Results for point defects in crystals that contain magnesium: defect formation energy, maximum shift of a host atom and outward shift of the neighbours

Below are the defect formation energy, maximum shift of a host atom and outward shift of the neighbours of 18 point defects in crystals that contain magnesium. All values come from calculations with SevenNet-0 in SevenNet.

```
crystal     crystal structure                                                     defect  defect formation energy (eV)  max. shift of a host atom (Å)  mean outward shift of neighbours (Å)
MgScGaO4                  R3m        O vacancy (next to 1 Ga and 3 Sc), cell of 27 atoms                         5.214                           0.89                                  −0.1
MgZnCd2O4                Amm2                               Zn vacancy, cell of 31 atoms                         5.038                           0.56                                   0.4
Mg2Ga3InO8               R-3m  O vacancy (next to 2 Ga, 1 In and 1 Mg), cell of 27 atoms                         5.101                           0.55                                   0.0
MgSiN2                   P3m1                               Si vacancy, cell of 35 atoms                         6.933                           0.34                                   0.3
MgZnSn2O6                  R3                 Sn vacancy (site 1 of 2), cell of 39 atoms                         9.316                           0.32                                   0.2
MgZn5O6                    R3                 Zn vacancy (site 3 of 3), cell of 23 atoms                         5.492                           0.30                                   0.3
MgZnO2                   Cmmm                  O vacancy (site 2 of 2), cell of 31 atoms                         5.234                           0.30                                  −0.1
Mg3Zn5O8                   Pm                  O vacancy (site 3 of 8), cell of 31 atoms                         6.018                           0.27                                  −0.1
Mg2Zn2CdO5                R3m                  O vacancy (site 2 of 5), cell of 29 atoms                         5.848                           0.26                                   0.0
CaMgHf2P4              P4/mmm                               Ca vacancy, cell of 31 atoms                         3.017                           0.25                                  −0.2
MgF2                 P4_2/mnm                               Mg vacancy, cell of 23 atoms                         1.774                           0.19                                   0.2
RbMgF3       cubic perovskite                               Mg vacancy, cell of 39 atoms                        11.187                           0.18                                   0.2
Mg4SiGe                P4/mmm                        Mg-on-Si antisite, cell of 24 atoms                         1.804                           0.14                                   0.1
MgO                 rock salt                               Mg vacancy, cell of 31 atoms                         2.508                           0.11                                   0.1
MgIr2O4                spinel                        Mg-on-Ir antisite, cell of 28 atoms                        −6.304                           0.09                                   0.0
Mg2TiGeO6                  R3          Ti-on-Mg antisite (site 2 of 2), cell of 40 atoms                         0.593                           0.08                                   0.0
MgCdI4                      –                 Mg-on-Cd antisite, sheet, cell of 36 atoms                        −1.385                           0.07                                  −0.1
Mg4ZnO5                  R-3m                        Mg-on-Zn antisite, cell of 40 atoms                        −2.792                           0.03                                   0.0
```

- The maximum shift of a host atom ranges from 0.03 Å for the Mg-on-Zn antisite in Mg4ZnO5 to 0.89 Å for the O vacancy in MgScGaO4.
- On the whole, the defect formation energy and the maximum shift of a host atom rise together: where the defect formation energy is higher, the maximum shift of a host atom is mostly larger too.
- The trend does not hold for the Mg vacancy in RbMgF3 and the Zn vacancy in MgZnCd2O4. Although the Mg vacancy in RbMgF3 has the higher defect formation energy, 11.187 eV compared with 5.038 eV, its maximum shift of a host atom of 0.18 Å is smaller than that of the Zn vacancy in MgZnCd2O4, 0.56 Å.
- Although the O vacancy in MgScGaO4 and the O vacancy in MgZnO2 are nearly equal in defect formation energy, 5.214 eV against 5.234 eV, they differ clearly in maximum shift of a host atom, 0.89 Å against 0.30 Å.

The energies are for neutral defects, where atoms are exchanged with the pure elements.